What follows are calculated density and mean nearest-neighbour distance for 7 crystals that contain oxygen. I did the calculations in MACE at the MACE-MPA-0 level. I added the mean atomic mass for comparison, but it comes straight from the formula rather than from the calculations.

```
crystal,density (g/cm³),mean nearest-neighbour distance (Å),mean atomic mass (u)
Gd2YO2 (I4/mmm),5.634,2.589,87.08
TaFePb2O6 (Pmma),9.330,2.124,74.72
NaLaTi2O6 (P4/mmm),4.910,2.100,35.36
LaSc2TiO6 (I-42m),5.041,2.086,37.27
MgCu2O3 (P3m1),4.656,1.963,33.23
Mg2Zn2Ge3SnO12 (R3),5.541,1.950,35.40
ZrSiO4 (Pmn2_1),4.810,1.877,30.55
```

- I get the largest mean nearest-neighbour distance for Gd2YO2 (2.589 Å) and the smallest mean nearest-neighbour distance for ZrSiO4 (1.877 Å).
- There is a loose tendency for crystals with a larger mean nearest-neighbour distance to have a higher mean atomic mass too.
- I'd point out NaLaTi2O6 and LaSc2TiO6 as a counterexample. NaLaTi2O6 has a mean nearest-neighbour distance of 2.100 Å and LaSc2TiO6 one of 2.086 Å, while their mean atomic masses are 35.36 u and 37.27 u, so the mean atomic mass of NaLaTi2O6 is lower.
- TaFePb2O6 and NaLaTi2O6 have nearly the same mean nearest-neighbour distance (2.124 Å and 2.100 Å), but their mean atomic masses differ clearly: 74.72 u and 35.36 u.